## Calculated minimum direct gaps of crystals of space group I-4

The following minimum direct gaps of 10 crystals of space group I-4 come from calculations I ran in VASP with HSE06. The crystal structures were relaxed beforehand with PBE. Unlike the other columns, the mean atomic mass is fixed by the formula.

```
crystal	minimum direct gap (eV)	mean atomic mass (u)
ScHf2TaO8	5.50	59.2
ScZr2TaO8	5.41	44.7
ZrHfTiGeO8	5.15	43.2
HfSi5N8	4.73	30.8
Zr2SiPbO8	3.57	45.5
ZnHgSiS4	3.05	60.3
Hf5GeN8	3.05	76.9
ZnHgSiSe4	2.21	87.1
ZnHgSiTe4	1.77	114.9
Cu2HgSiSe4	1.07	84.0
```

As a rule, a higher mean atomic mass goes with a smaller minimum direct gap here, with some exceptions. The tendency does not hold for ScHf2TaO8 and HfSi5N8. Although ScHf2TaO8 has the higher mean atomic mass, 59.2 u compared with 30.8 u, its minimum direct gap of 5.50 eV is larger than the 4.73 eV of HfSi5N8. Of all entries, ScHf2TaO8 shows the largest minimum direct gap (5.50 eV) and Cu2HgSiSe4 the smallest (1.07 eV). Among the 4 entries that contain mercury, the minimum direct gap averages 2.02 eV. The remaining crystals average 4.57 eV.